### Worked example: distance to the site's neighbours and change in volume per atom of point defects in crystals that contain strontium

For this exercise we calculated the distance to the site's neighbours and change in volume per atom of 9 point defects in crystals that contain strontium with SevenNet-l3i5, using SevenNet 0.13.0, and collected the results in the table.

| crystal | crystal structure | defect | mean distance to neighbours (Å) | change in volume (%) |
|---|---|---|---|---|
| SrTiO3 | cubic perovskite | Sn-doped, cell of 40 atoms | 2.0396 | 1.651 |
| Sr2RuSnO6 | I4/m | 16.7% N | 2.0064 | 1.486 |
| SrClF | P4/nmm | K-doped, cell of 24 atoms | 2.7122 | 3.248 |
| BaSrHfTaO6 | F-43m | Sn-doped, cell of 40 atoms | 2.0766 | 0.683 |
| SrHfNi2Bi2 | R3m | 12.5% Al | 2.8414 | 3.772 |
| Sr2MgB2S6 | C2/m | N-doped, cell of 33 atoms | 1.3693 | −1.714 |
| SrGaAg2 | R-3m | 25% Ca | 3.5085 | −2.014 |
| BaSrTi2O6 | Pmm2 | 16.7% F | 2.0401 | 0.949 |
| Sr | fcc | 12.5% La | 4.1755 | −6.042 |

Knowing the distance to the site's neighbours of a crystal here tells us little about its change in volume per atom. The change in volume per atom ranges from −6.042 % for Sr with 12.5% La to 3.772 % for SrHfNi2Bi2 with 12.5% Al.